The table below lists the Young's modulus and Grüneisen parameter of 18 crystals of space group P6_3/mmc, all calculated with PBEsol in Quantum ESPRESSO.

```
crystal  Young's modulus (GPa)  Grüneisen parameter at 300 K
Ag                          98                         2.461
HfAlPd2                    163                         1.929
KNbO2                      242                         1.530
BaAuSb                      75                         1.514
NaNbO2                     232                         1.474
Na3P                        38                         1.419
SrAuSb                      78                         1.411
Na3As                       35                         1.343
NaNbS2                     130                         1.309
BaO                         43                         1.182
KO                          43                         1.158
AlCuO2                     217                         1.141
CaSe                        31                         1.036
BaNa2                       15                         1.030
ScAuO2                     119                         0.834
Ge                         112                         0.698
CuScO2                     127                         0.375
Si                         150                         0.351
```

Ag has the largest Grüneisen parameter in the table, at 2.461, and Si has the smallest Grüneisen parameter, at 0.351. The Young's modulus and the Grüneisen parameter vary largely independently of each other across the table.